Collected here are the maximum gap near the Fermi level and outward shift of the neighbours of 10 point defects in crystals that contain lead. None of the values is taken from experiment, since each was obtained in an r2SCAN+rVV10 calculation with the unnamed code.

| crystal | crystal structure | defect | max. gap near the Fermi level (eV) | mean outward shift of neighbours (Å) |
|---|---|---|---|---|
| SnPbTeS | R3m | Te vacancy, cell of 27 atoms | 0.5 | -0.2 |
| PbSnS2 | Amm2 | S vacancy (5-fold site), cell of 23 atoms | 0.5 | -0.1 |
| Pb6Te2Se3S | C2/m | Se-on-Pb antisite (site 2 of 2), cell of 36 atoms | 0.6 | 0.0 |
| MgPbTeSe | R3m | Te-on-Pb antisite, cell of 28 atoms | 0.6 | 0.0 |
| MgSn2Pb2Se5 | Imm2 | Sn vacancy (site 2 of 2), cell of 29 atoms | 0.4 | 0.1 |
| CaHf2PbO6 | Imm2 | O vacancy (site 1 of 3), cell of 39 atoms | 2.0 | 0.1 |
| CdPbSeS | R3m | Se-on-Pb antisite, cell of 28 atoms | 1.3 | 0.2 |
| CdPbPF | P4/nmm | Pb vacancy, cell of 31 atoms | 1.2 | 0.2 |
| BaTi2PbO6 | Imm2 | Ti vacancy, cell of 29 atoms | 1.2 | 0.2 |
| ScNbPb2O6 | Amm2 | O vacancy (next to 1 Nb), cell of 29 atoms | 1.7 | 0.3 |

The outward shift of the neighbours of the O vacancy in ScNbPb2O6, 0.3 Å, is the largest in the set, whereas that of the Te vacancy in SnPbTeS, -0.2 Å, is the smallest. The outward shift of the neighbours and the maximum gap near the Fermi level broadly rise together: crystals whose outward shift of the neighbours is larger usually also have a larger maximum gap near the Fermi level. One pair that departs from this trend is the Pb vacancy in CdPbPF and the O vacancy in CaHf2PbO6. Although the outward shift of the neighbours of the Pb vacancy in CdPbPF is larger (0.2 Å compared with 0.1 Å), its maximum gap near the Fermi level of 1.2 eV is smaller than the 2.0 eV found for the O vacancy in CaHf2PbO6. Splitting the table into the 3 crystals that contain tellurium and the rest, we obtain mean outward shift of the neighbours values of -0.1 Å and 0.1 Å, respectively.